Computed surface energy, minimum direct gap, ionisation energy and electron affinity for a set of films with (001) faces

Calculated values (r2SCAN+D3(BJ)-ATM, the unnamed code) of the surface energy, minimum direct gap, ionisation energy and electron affinity are tabulated for 12 films with (001) faces.

```
crystal        crystal structure    film  surface energy (J/m²)  minimum direct gap (eV)  ionisation energy (eV)  electron affinity (eV)
CaSO4(001)                  Cmcm  10.5 Å                   0.53                     6.96                     7.5                    1.10
Li2TiF6(001)            P4_2/mnm   4.5 Å                   0.43                     5.36                     8.9                    3.64
ThGeO4(001)               I4_1/a  14.3 Å                   1.21                     4.55                     7.0                    2.49
TaAlO4(001)                 C2/m  12.3 Å                   1.06                     4.51                     7.2                    2.76
LaScO3(001)                 Pnma  11.3 Å                   1.47                     4.14                     5.8                    1.68
SiGeN2O(001)                P2_1  19.2 Å                   1.80                     3.53                     6.7                    3.42
NbGaO4(001)                 P2/c  12.4 Å                   1.59                     3.12                     7.2                    4.03
Mg4Zn3O7(001)               C2/m  13.4 Å                   1.69                     2.91                     5.5                    3.25
ScVO4(001)                I4_1/a  13.2 Å                   0.86                     2.77                     8.1                    5.34
LaBiO4(001)                 C2/c  10.3 Å                   1.17                     1.18                     5.9                    4.80
YSc2N3(001)                 Cmcm   4.7 Å                   1.29                     1.04                     3.2                    2.14
ScN(001)               rock salt  20.3 Å                   1.58                     0.29                     3.7                    3.41
```

SiGeN2O(001) has the highest surface energy (1.80 J/m²) and Li2TiF6(001) the lowest surface energy (0.43 J/m²). The ionisation energy and the surface energy tend to move in opposite directions. An exception is SiGeN2O(001): its ionisation energy is higher than that of YSc2N3(001) (6.7 eV against 3.2 eV), yet its surface energy is higher (1.80 J/m² against 1.29 J/m²). Mean surface energy: 1.56 J/m² for the 3 crystals that contain nitrogen, 1.11 J/m² for all others.